Calculated effective hole mass, density, mean nearest-neighbour distance and effective electron mass of crystals that contain lead

Calculated values of the effective hole mass, density, mean nearest-neighbour distance and effective electron mass are reported for 12 crystals that contain lead. SIESTA was used throughout, with LDA+U as the method.

```
crystal            hole mass (mₑ)  density (g/cm³)  mean nearest-neighbour distance (Å)  electron mass (mₑ)
TiSnPb2O6 (Fm-3m)           0.515              8.9                               2.1275                0.28
SrTiSnPbO6 (Pmmm)           0.589              7.4                               2.1263                0.40
ZrTiPb2O6 (I4/m)            0.675              8.4                               2.1043                0.28
TiPbBi2O6 (R3)              0.907              8.8                               2.0916                0.83
HfTi2Pb3O9 (P4mm)           0.480              9.1                               2.0703                0.82
Ti2SnPb3O9 (P4mm)           0.604              8.6                               2.0696                0.81
Zr2TiPb3O9 (Pm)             0.522              8.2                               2.0693                1.51
ZrTiSnPbO6 (R3m)            0.626              7.1                               2.0584                1.10
TiSnPb2O6 (P4mm)            0.668              8.7                               2.0549                0.39
TiSnPb2O6 (Amm2)            0.552              8.7                               2.0408                0.48
ZrTiSnPbO6 (Pmm2)           0.461              7.1                               2.0284                0.30
Li8SnPbO8 (Amm2)            1.527              4.5                               1.9318                0.54
```

Nearly the same mean nearest-neighbour distance is calculated for Ti2SnPb3O9 (2.0696 Å) and Zr2TiPb3O9 (2.0693 Å), while the values of the effective electron mass, 0.81 mₑ and 1.51 mₑ, are clearly different. No consistent trend linking the effective electron mass to the mean nearest-neighbour distance can be identified from the values listed.